For 15 crystals that contain tantalum, the minimum direct gaps listed here come from calculations with WC, carried out in FLEUR. All values refer to crystal structures that were relaxed beforehand with PBEsol. Unlike the other columns, the mean atomic mass needs no calculation of this kind, since it comes straight from the formula.

| crystal | mean atomic mass (u) | minimum direct gap (eV) |
|---|---|---|
| Ba2ScTaO6 (P4/mmm) | 59.66 | 1.22 |
| TaPb2BiO6 (C2/m) | 90.03 | 2.12 |
| Li2TaSbO6 (R3) | 41.26 | 3.53 |
| KTaO3 (cubic perovskite) | 53.61 | 2.75 |
| TaCu3As2I2 (Cmm2) | 96.90 | 0.82 |
| Ba2TaBiO6 (R-3) | 76.06 | 2.50 |
| YTaO4 (I4_1/a) | 55.64 | 4.64 |
| TaN (I4_1md) | 97.48 | 0.84 |
| YTaO4 (P-4m2) | 55.64 | 2.85 |
| Ba2TaBiO6 (C2/m) | 76.06 | 2.44 |
| Ta2Cd2O7 (Fd-3m) | 63.52 | 2.38 |
| Sr2TaGaO6 (I4/m) | 52.19 | 4.15 |
| Li2TaNbO6 (R-3) | 38.37 | 3.00 |
| TaCu3Se4 (P-43m) | 85.93 | 1.93 |
| Cs2TaNbO6 (Fm-3m) | 63.57 | 1.55 |

TaCu3As2I2 has the smallest minimum direct gap in the table (0.82 eV), and YTaO4 (I4_1/a) the largest (4.64 eV). Broadly speaking, a higher mean atomic mass goes hand in hand with a smaller minimum direct gap in this table. The comparison between Ba2TaBiO6 (R-3) and Ba2ScTaO6 breaks the pattern. The mean atomic mass is 76.06 u for Ba2TaBiO6 (R-3) and 59.66 u for Ba2ScTaO6, but the minimum direct gap of Ba2TaBiO6 (R-3), 2.50 eV, is larger than the 1.22 eV found for Ba2ScTaO6. Averaged over the 12 crystals that contain oxygen, the minimum direct gap comes to 2.76 eV. The remaining crystals average 1.20 eV.